Formation energy and maximum atomic spin moment across crystals that contain oxygen

We run PBE+U calculations in VASP on 12 crystals that contain oxygen and collect their formation energy and maximum atomic spin moment in the table below. Unlike the other columns, the mean atomic mass follows from the formula rather than from the calculations.

\begin{tabular}{lrrrr}
\hline
crystal & structure & formation energy (eV/atom) & max. spin moment of an atom (μB) & mean atomic mass (u) \\
\hline
Ba5Co2SbO10 & P1 & -2.44 & 2.54 & 60 \\
Sr2MnCoO5 & Ima2 & -2.40 & 3.84 & 41 \\
Mn2CdSiO5 & P4/nmm & -2.27 & 4.64 & 37 \\
BaV3Mn4O12 & P1 & -2.27 & 4.54 & 35 \\
Sr2MnIn3O8 & P2\_1 & -2.25 & 3.83 & 50 \\
KCrW2O8 & C2/m & -2.22 & 2.89 & 49 \\
MgZnCr2O6 & R3 & -2.15 & 2.14 & 29 \\
LiV2Bi3O8 & Cm & -1.85 & 2.65 & 62 \\
NiSnO3 & R-3 & -1.73 & 1.79 & 45 \\
Na8CrO6 & P6\_3cm & -1.71 & 1.98 & 22 \\
RbNa7Mn2O6 & C2/m & -1.58 & 4.44 & 28 \\
MnFePtO4 & Imma & -1.47 & 4.55 & 53 \\
\hline
\end{tabular}

Of all these crystals, Ba5Co2SbO10 shows the lowest formation energy at −2.44 eV/atom, while MnFePtO4 reaches −1.47 eV/atom, the highest formation energy here. If we plot formation energy against mean atomic mass for these crystals, we get no clear pattern.